# Calculated density and volume per atom of crystals that contain scandium

For 6 crystals that contain scandium, we report the density and volume per atom as obtained from calculations with PBE, run in VASP. The column with the mean atomic mass is taken from the formula of each crystal rather than from the calculations.

| crystal | density (g/cm³) | volume per atom (Å³) | mean atomic mass (u) |
|---|---|---|---|
| Sc2Ta (cubic Laves) | 7.13 | 21.0 | 90.29 |
| Lu2Sc3N (P-6m2) | 6.27 | 22.0 | 83.14 |
| Sc4InSb (F-43m) | 4.78 | 24.1 | 69.40 |
| Sc2GaS (P4/mmm) | 3.18 | 25.1 | 47.92 |
| LuSc (CsCl type) | 6.75 | 27.0 | 109.96 |
| CaSc2 (rutile) | 2.03 | 35.4 | 43.33 |

The density is highest for Sc2Ta, with 7.13 g/cm³, and lowest for CaSc2, with 2.03 g/cm³. A higher mean atomic mass mostly goes together with a higher density in this set, with some exceptions. One departure from this trend is LuSc: its mean atomic mass of 109.96 u is higher than that of Sc2Ta (90.29 u), yet its density, 6.75 g/cm³, is lower than the 7.13 g/cm³ of Sc2Ta. Density is the mean atomic mass divided by the volume per atom, so LuSc can be less dense than Sc2Ta while having heavier atoms, provided those atoms take up enough room. This is the case here, with a volume per atom of 27.0 Å³ for LuSc against 21.0 Å³ for Sc2Ta.